The data set covers 10 point defects in crystals that contain lutetium. For each of them the table gives the defect formation energy and maximum shift of a host atom, calculated with PBEsol in VASP 6.6.1.

<table>
<tr><th>crystal</th><th>crystal structure</th><th>defect</th><th>defect formation energy (eV)</th><th>max. shift of a host atom (Å)</th></tr>
<tr><td>LuY2ScO6</td><td>R3</td><td>Sc-on-Y antisite (site 1 of 2), cell of 30 atoms</td><td>0.31</td><td>0.144</td></tr>
<tr><td>LuNiSb</td><td>half-Heusler</td><td>Ni vacancy, cell of 23 atoms</td><td>0.88</td><td>0.136</td></tr>
<tr><td>LuScNi2Sb2</td><td>R3m</td><td>Ni vacancy (next to 3 Lu, 4 Sb and 1 Sc), cell of 23 atoms</td><td>0.93</td><td>0.148</td></tr>
<tr><td>LuPd3</td><td>Cu3Au type</td><td>Lu vacancy, cell of 31 atoms</td><td>2.26</td><td>0.053</td></tr>
<tr><td>LuScTa2O8</td><td>C2</td><td>Lu interstitial, cell of 25 atoms</td><td>2.99</td><td>0.366</td></tr>
<tr><td>Lu2TaNbO8</td><td>P2</td><td>Nb-on-Lu antisite (site 2 of 2), cell of 24 atoms</td><td>4.90</td><td>0.118</td></tr>
<tr><td>LuScSi2O7</td><td>C2</td><td>O vacancy (site 2 of 4), cell of 32 atoms</td><td>6.16</td><td>0.469</td></tr>
<tr><td>La2LuY3O9</td><td>P3m1</td><td>O vacancy (site 6 of 9), cell of 44 atoms</td><td>6.44</td><td>0.072</td></tr>
<tr><td>Lu2YF9</td><td>P-3m1</td><td>F vacancy (site 1 of 5), cell of 35 atoms</td><td>6.45</td><td>0.099</td></tr>
<tr><td>LuH2</td><td>fluorite</td><td>Lu interstitial, cell of 25 atoms</td><td>6.54</td><td>0.230</td></tr>
</table>

In this table the O vacancy in LuScSi2O7 reaches the largest maximum shift of a host atom, 0.469 Å, while the Lu vacancy in LuPd3 has the smallest maximum shift of a host atom, 0.053 Å. The maximum shift of a host atom and the defect formation energy appear unrelated in this set of crystals. Of the crystals in the table, 4 contain scandium. Their mean maximum shift of a host atom is 0.282 Å, while the others average 0.118 Å. The defects are neutral, and their energies are for atoms exchanged with the pure elements.